**Table of Fermi velocities for crystals that contain tungsten**

For 15 crystals that contain tungsten, the table gives the Fermi velocities as we calculate them with PBEsol, using VASP. The crystal structures come from an earlier relaxation with PBE. We take the mean atomic mass from the formula, not from the calculations.

```
crystal  structure  mean Fermi velocity (×10⁵ m/s)  mean atomic mass (u)
HfWSiGe       Pmmm                             5.4                 115.8
WMo           Cmmm                             7.6                 139.9
NbW         P2_1/m                             6.2                 138.4
TiWN2         P3m1                             2.6                  64.9
WMo           R-3m                             6.6                 139.9
TaW           Cmmm                             6.4                 182.4
HfWN2        P-6m2                             2.6                  97.6
W3Mo          R-3m                             7.6                 161.9
WMo           Imma                             7.1                 139.9
TiWC          P3m1                             2.2                  81.2
MnW           Cmmm                             4.5                 119.4
NbWMo2        Cmm2                             6.9                 117.2
MnW           R-3m                             4.1                 119.4
NbW2Mo        Imm2                             7.5                 139.1
NbW           Cmme                             6.0                 138.4
```

In most cases, a higher mean atomic mass goes with a higher Fermi velocity. TaW and NbW2Mo go against this tendency: TaW has the higher mean atomic mass (182.4 u against 139.1 u), yet its Fermi velocity is lower, 6.4 ×10⁵ m/s against 7.5 ×10⁵ m/s.

Averaged over the 6 crystals that contain molybdenum, the Fermi velocity is 7.2 ×10⁵ m/s, against 4.4 ×10⁵ m/s for the remaining crystals. The mean atomic mass of MnW (Cmmm) is 119.4 u and that of NbWMo2 is 117.2 u, almost the same, yet the Fermi velocity differs clearly, 4.5 ×10⁵ m/s against 6.9 ×10⁵ m/s.